Calculated density and volume per atom for crystals that contain tin

The table contains 10 crystals that contain tin together with their density and volume per atom, which were calculated with r2SCAN in GPAW.

| crystal | structure | density (g/cm³) | volume per atom (Å³) |
|---|---|---|---|
| SiSnC2 | P-4m2 | 5.5 | 12.9 |
| Sn2SeS | R-3m | 5.6 | 25.8 |
| ZnSnO3 | R-3 | 6.8 | 11.4 |
| HfAg5Sn2 | Pmm2 | 10.2 | 19.5 |
| Ba2TiSnO6 | Fm-3m | 6.6 | 13.5 |
| SnO2 | I4_1/amd | 6.2 | 13.5 |
| MgNi2Sn | Heusler | 7.6 | 14.3 |
| TiSnO3 | Imma | 5.9 | 12.1 |
| CuAuPdSn | Pmm2 | 12.2 | 16.5 |
| Sn2SeS3 | Imm2 | 4.7 | 24.5 |

The volume per atom ranged from 11.4 Å³ for ZnSnO3 to 25.8 Å³ for Sn2SeS. Across the table, the density did not follow the volume per atom in any clear way. The density was found by dividing the mean atomic mass by the volume per atom. With the mass in u and the volume in Å³, the result was multiplied by 1.6605 to give g/cm³. For the 4 crystals that contain oxygen, the mean volume per atom came to 12.6 Å³, compared with 18.9 Å³ for all the others.